### Density, volume per atom and band gap of crystals that contain aluminium

The 12 crystals that contain aluminium in this table are compared by density, volume per atom and band gap. The calculations used rSCAN and were run in VASP. The mean atomic masses are determined by the formulas, not by the calculations.

```
crystal	mean atomic mass (u)	density (g/cm³)	volume per atom (Å³)	band gap (eV)
AlOs (CsCl type)	108.61	13.39	13.5	0.00
AlIn3N4 (P-43m)	53.43	6.29	14.1	0.88
LaYAl2O6 (P4/mmm)	37.78	6.06	10.4	3.69
Ca2TaAlO6 (P4/mmm)	38.41	5.53	11.5	2.04
Al10WMo (P312)	45.80	5.04	15.1	0.00
AlInO2 (I4mm)	43.45	4.83	15.0	2.90
AlAs (NiAs type)	50.95	4.70	18.0	0.00
LaAl6 (P4/nbm)	42.97	3.47	20.6	0.00
Al2GaAsP2 (Imm2)	43.43	3.41	21.2	1.77
AlBN2 (Cm)	16.45	3.39	8.1	4.96
AlN (wurtzite)	20.49	3.29	10.3	4.97
AlP (rock salt)	28.98	3.02	16.0	0.00
```

The density ranges from 3.02 g/cm³ for AlP to 13.39 g/cm³ for AlOs. With some exceptions, the crystals with higher densities are also those with higher mean atomic masses. The tendency does not hold for LaYAl2O6 and AlAs. The density of LaYAl2O6, 6.06 g/cm³, is higher than that of AlAs, 4.70 g/cm³, but its mean atomic mass, 37.78 u, is lower than the 50.95 u of AlAs. The lower density of AlAs despite its heavier atoms follows from its volume per atom of 18.0 Å³, against 10.4 Å³ for LaYAl2O6. Density equals mean atomic mass divided by volume per atom, and here the volume ratio exceeds the mass ratio.